**Calculated density, volume per atom and formation energy for crystals of space group I4/m**

The values in the table are computed ones: the density, volume per atom and formation energy of 9 crystals of space group I4/m, from SevenNet-0 runs in SevenNet. Unlike the other columns, the mean atomic mass needs no calculation. It follows from the formula.

```
crystal,density (g/cm³),mean atomic mass (u),volume per atom (Å³),formation energy (eV/atom)
Zr4HfSe10,6.2,89,23.73,-1.1758
Zr4HfS10,4.7,58,20.46,-1.3879
Sr2HfPbO6,7.5,66,14.59,-2.5686
Sr2HfTaO6,7.6,63,13.71,-3.1284
Sr2TiPbO6,6.4,53,13.66,-2.4257
HfTiPb2O6,9.2,74,13.32,-2.4605
Mg2ZrHfO6,5.4,41,12.71,-2.8015
Ni4Re,12.0,84,11.65,-0.0632
Zr4HfO10,6.9,47,11.28,-3.3499
```

A higher formation energy is usually found in the crystals with a higher mean atomic mass, although not in every case. An example that breaks the trend is Sr2HfPbO6, which has a higher mean atomic mass than Zr4HfS10 (66 u and 58 u) but a formation energy that is lower (-2.5686 eV/atom and -1.3879 eV/atom). Sr2HfTaO6 and Sr2TiPbO6 do not follow the tendency either. With 63 u for Sr2HfTaO6 and 53 u for Sr2TiPbO6, the mean atomic mass is higher for Sr2HfTaO6, while the formation energy is lower for Sr2HfTaO6, at -3.1284 eV/atom against -2.4257 eV/atom. Ni4Re has the highest formation energy in the table, at -0.0632 eV/atom, and Zr4HfO10 has the lowest formation energy, at -3.3499 eV/atom.